Calculated formation energy and band gap for crystals that contain sulfur

All values of formation energy and band gap in this table come from PBE+D3(BJ) calculations performed with Quantum ESPRESSO on 7 crystals that contain sulfur.

| crystal | formation energy (eV/atom) | band gap (eV) |
|---|---|---|
| Mg3SeS2 (P-3m1) | -1.5002 | 2.0 |
| GaSBr (Pmmn) | -0.8097 | 1.5 |
| AlGa3In4Se4S4 (Pm) | -0.5883 | 0.8 |
| Al3GaIn4Se6S2 (P3m1) | -0.5760 | 0.9 |
| In2SeS (P2_1/m) | -0.5335 | 0.7 |
| In8Te3Se3S2 (P3m1) | -0.4011 | 0.2 |
| ZnGeS3 (R3m) | -0.3901 | 0.0 |

Across the table, the formation energy ranges from -1.5002 eV/atom for Mg3SeS2 to -0.3901 eV/atom for ZnGeS3. In most cases, a higher formation energy goes together with a smaller band gap.

Compared with AlGa3In4Se4S4, Al3GaIn4Se6S2 has a higher formation energy (-0.5760 eV/atom vs. -0.5883 eV/atom) and still a larger band gap (0.9 eV vs. 0.8 eV), contrary to the trend. A mean formation energy of -0.5247 eV/atom is found for the 4 entries that contain indium, while the remaining entries give -0.9000 eV/atom.